Results for crystals of space group P3m1: estimated Vickers hardness, transverse speed of sound and elastic constant C44

The following table holds the estimated Vickers hardness, transverse speed of sound and elastic constant C44 of 9 crystals of space group P3m1. Each value was obtained from a MACE-MPA-0+D3(BJ) calculation in MACE.

| crystal | estimated Vickers hardness (GPa) | transverse speed of sound (km/s) | C44 (GPa) |
|---|---|---|---|
| GaInSb2 | 3.23 | 2.0 | 19.0 |
| GaAlSb2 | 3.92 | 2.3 | 22.6 |
| Ga5InAs6 | 4.59 | 2.4 | 24.4 |
| Al6SbAs5 | 4.98 | 2.9 | 29.1 |
| AlGa2AsP2 | 6.19 | 3.2 | 35.6 |
| AlGaPN | 6.18 | 3.3 | 36.3 |
| Al5InP6 | 5.91 | 3.7 | 32.4 |
| Al5GaN6 | 16.39 | 5.4 | 99.1 |
| Si7SnC8 | 21.51 | 6.1 | 115.3 |

The estimated Vickers hardness and the elastic constant C44 mostly rise together in this table. Compare AlGa2AsP2 with AlGaPN. The estimated Vickers hardness is 6.19 GPa for AlGa2AsP2 and 6.18 GPa for AlGaPN. The elastic constant C44, however, is 35.6 GPa for AlGa2AsP2 and 36.3 GPa for AlGaPN, so it is lower for AlGa2AsP2. The elastic constant C44 ranges from 19.0 GPa for GaInSb2 to 115.3 GPa for Si7SnC8.